### Calculated band gaps of crystals of space group C2/c

This table gives the band gaps of 8 crystals of space group C2/c. The values come from HSE06 calculations run in VASP. The structures used here come from an earlier relaxation with r2SCAN. The column with the mean atomic mass comes from the formula alone.

```
crystal     mean atomic mass (u)  band gap (eV)
Ta2S5                       74.6           0.99
Sc3GaN4                     32.6           1.75
YSc2In2N5                   47.8           2.65
NbPO5                       29.1           4.31
Ga2GeO5                     36.5           4.46
BaSrZrHfO6                  59.1           5.13
Y2Ge2O7                     39.6           5.84
LuAlSi2O7                   33.6           6.25
```

- The band gap ranges from 0.99 eV for Ta2S5 to 6.25 eV for LuAlSi2O7.
- Knowing the band gap of a crystal here gives no clear hint about its mean atomic mass.
- The mean band gap is 5.20 eV for the 5 crystals that contain oxygen. It is 1.80 eV for the remaining crystals.

Some crystals in this list exist only on paper. The calculations do not show whether they can be made.